### Point defects in crystals that contain nitrogen: maximum gap near the Fermi level, change in volume per atom and maximum atomic spin moment

What follows is a table of 12 point defects in crystals that contain nitrogen. For each, the maximum gap near the Fermi level, change in volume per atom and maximum atomic spin moment come from calculations with r2SCAN, carried out in the unnamed plane-wave code.

\begin{tabular}{lrrrrr}
\hline
crystal & crystal structure & defect & max. gap near the Fermi level (eV) & change in volume (\%) & max. spin moment of an atom (μB) \\
\hline
MgSiN2 & Pna2\_1 & 6.25\% Se & 2.595 & 5.7 & 0.1 \\
CuPN2 & I-42d & 5\% Ge & 0.793 & 4.8 & 0.1 \\
Hf3Ti3N4O6 & Amm2 & 8.33\% Cl & 1.875 & 3.3 & 0.4 \\
GaAlN2 & Cm & Cd-doped, cell of 36 atoms & 2.691 & 2.6 & 0.2 \\
YN & P6\_3/mmc & Si-doped, cell of 48 atoms & 0.627 & 2.5 & 0.3 \\
Al2GaB3N6 & P3m1 & Si-doped, cell of 48 atoms & 1.611 & 2.0 & 0.1 \\
Si3N4 & P6\_3/m & Pd-doped, cell of 42 atoms & 3.110 & 1.7 & 0.7 \\
Mg3BN3 & P6\_3/mmc & Ge-doped, cell of 56 atoms & 0.580 & 1.6 & 0.2 \\
Ge3N4 & P6\_3/m & Li-doped, cell of 42 atoms & 1.505 & 1.0 & 0.6 \\
YSc2In2N5 & Imm2 & C-doped, cell of 30 atoms & 0.551 & 0.9 & 0.5 \\
ZnGeN2 & Pna2\_1 & V-doped, cell of 32 atoms & 1.704 & 0.3 & 0.8 \\
GaN & wurtzite & Ni-doped, cell of 36 atoms & 1.120 & -0.2 & 1.8 \\
\hline
\end{tabular}

There is a general tendency in the table for a larger maximum atomic spin moment to go along with a smaller change in volume per atom. Compare Hf3Ti3N4O6 with 8.33% Cl and Si-doped Al2GaB3N6: the maximum atomic spin moment is larger for Hf3Ti3N4O6 with 8.33% Cl (0.4 μB, against 0.1 μB), while the change in volume per atom is larger (3.3 %, against 2.0 %). The largest change in volume per atom belongs to MgSiN2 with 6.25% Se (5.7 %), while Ni-doped GaN has the smallest (-0.2 %).